The table below lists the formation energy, maximum zone-centre phonon frequency without LO shift and mean nearest-neighbour distance of 13 crystals of space group Cm. All values were calculated with LDA in CP2K 2026.2.

| crystal | formation energy (eV/atom) | max. phonon at Γ, no LO shift (cm⁻¹) | mean nearest-neighbour distance (Å) |
|---|---|---|---|
| Bi2Sb2Te5S | -0.1885 | 169.1 | 2.974 |
| Sb4TeSe5 | -0.2169 | 200.3 | 2.835 |
| BiSbSe3 | -0.2164 | 205.0 | 2.705 |
| Hg4Se3S | -0.2097 | 251.4 | 2.582 |
| GePbSe3 | -0.1650 | 283.1 | 2.529 |
| Zn2CdTe2Se | -0.4632 | 220.2 | 2.525 |
| ZnHgSe2 | -0.4176 | 219.5 | 2.477 |
| GaIn2As2P | -0.2503 | 350.4 | 2.441 |
| Si6GeSn5 | 0.2142 | 473.2 | 2.438 |
| AlCuBr2Cl2 | -1.2048 | 373.1 | 2.389 |
| Sc2GaInS6 | -1.3873 | 416.3 | 2.379 |
| GaInAsN | -0.1293 | 628.7 | 2.128 |
| Ga3InAsN3 | -0.2746 | 608.2 | 2.041 |

The maximum zone-centre phonon frequency without LO shift ranges from 169.1 cm⁻¹ for Bi2Sb2Te5S to 628.7 cm⁻¹ for GaInAsN. The mean nearest-neighbour distance and the maximum zone-centre phonon frequency without LO shift mostly move in opposite directions. A crystal with a larger mean nearest-neighbour distance usually has a lower maximum zone-centre phonon frequency without LO shift. Compare Hg4Se3S and ZnHgSe2: the mean nearest-neighbour distance is larger for Hg4Se3S (2.582 Å as opposed to 2.477 Å), yet the maximum zone-centre phonon frequency without LO shift of Hg4Se3S is higher, at 251.4 cm⁻¹ against 219.5 cm⁻¹.